**The maximum atomic spin moment, formation energy and density of states near the Fermi level of crystals that contain oxygen**

Calculations with PBE+D3(BJ) in GPAW 26.7.0 gave the maximum atomic spin moment, formation energy and density of states near the Fermi level of 8 crystals that contain oxygen. The table below shows the results.

| crystal | max. spin moment of an atom (μB) | formation energy (eV/atom) | DOS within 0.2 eV of the Fermi level (states/eV per atom) |
|---|---|---|---|
| CoSO (P3m1) | 0.16 | -0.52 | 1.0 |
| MnAg2SiO4 (P-3m1) | 2.54 | -1.36 | 0.2 |
| Sr2CoBr2O2 (I4/mmm) | 2.04 | -2.07 | 0.4 |
| VSbO4 (P-6m2) | 0.54 | -1.14 | 0.5 |
| Sr2FeBr2O2 (I4/mmm) | 3.09 | -2.15 | 0.3 |
| VBrClO (Imm2) | 1.04 | -1.55 | 0.4 |
| NaTiWO4 (P3m1) | 0.46 | -2.10 | 0.4 |
| CdNiO4 (Amm2) | 0.11 | -0.29 | 0.5 |

The table shows a tendency. The larger the maximum atomic spin moment, the lower the density of states near the Fermi level, in most cases. The tendency does not hold for CoSO and CdNiO4. The maximum atomic spin moment of CoSO is larger: 0.16 μB against 0.11 μB. But its density of states near the Fermi level is higher: 1.0 states/eV per atom against 0.5 states/eV per atom. The 3 crystals that contain bromine have a mean maximum atomic spin moment of 2.06 μB. The others have a mean of 0.76 μB. Of the crystals in the table, Sr2FeBr2O2 has the largest maximum atomic spin moment, at 3.09 μB. CdNiO4 has the smallest, at 0.11 μB.